Calculated mean nearest-neighbour distance, elastic constant C44, elastic constant C12 and elastic constant C11 for crystals with the cubic perovskite structure

Below you will find 6 crystals with the cubic perovskite structure, each with its mean nearest-neighbour distance, elastic constant C44, elastic constant C12 and elastic constant C11 as calculated in UPET with PET-OMAD-S.

\begin{tabular}{lrrrr}
\hline
crystal & mean nearest-neighbour distance (Å) & C44 (GPa) & C12 (GPa) & C11 (GPa) \\
\hline
HfPbO3 & 2.225 & 67.61 & 87.7 & 343 \\
MgSnO3 & 2.158 & 49.78 & 88.5 & 321 \\
NaZnF3 & 2.162 & 23.27 & 49.5 & 146 \\
CsGeI3 & 3.157 & 8.36 & 4.1 & 48 \\
KPbCl3 & 3.031 & 3.15 & 7.2 & 60 \\
CsSnI3 & 3.313 & 2.74 & 0.4 & 41 \\
\hline
\end{tabular}

Of the crystals in the table, CsSnI3 has the largest mean nearest-neighbour distance (3.313 Å) and MgSnO3 the smallest mean nearest-neighbour distance (2.158 Å). The elastic constant C12 and the mean nearest-neighbour distance mostly move in opposite directions here, with a higher elastic constant C12 usually meaning a smaller mean nearest-neighbour distance. An example that does not fit is HfPbO3, whose elastic constant C12 of 87.7 GPa is higher than the 49.5 GPa of NaZnF3, while its mean nearest-neighbour distance, at 2.225 Å, is larger than the 2.162 Å of NaZnF3.